Calculated values (PBE, the unnamed code) of the Poisson's ratio and lattice parameter c are tabulated for 9 crystals of space group R-3 that contain oxygen.

```
crystal    Poisson's ratio   c (Å)
Ga2O3                0.289  14.092
NaNbO3               0.288  15.880
Sc3GaO6              0.278  14.765
MgSnO3               0.278  14.285
MgGeO3               0.263  13.925
MgSiO3               0.242  13.724
Li2TaPO6             0.222  12.981
Li2NbSbO6            0.220  13.859
Li2NbVO6             0.218  13.241
```

A tendency is seen for the Poisson's ratio to be higher in crystals whose lattice parameter c is larger. Sc3GaO6 and Ga2O3 run against this. Sc3GaO6 has the larger lattice parameter c (14.765 Å against 14.092 Å), but its Poisson's ratio, 0.278, is lower than the 0.289 of Ga2O3.

The Poisson's ratio ranges from 0.218 for Li2NbVO6 to 0.289 for Ga2O3. In the series MgSiO3 0.242, MgGeO3 0.263, MgSnO3 0.278, one element is replaced by the next one down its group, and the Poisson's ratio rises at each step. Averaged over the 3 crystals that contain lithium, the Poisson's ratio is 0.220. Over the remaining crystals it is 0.273.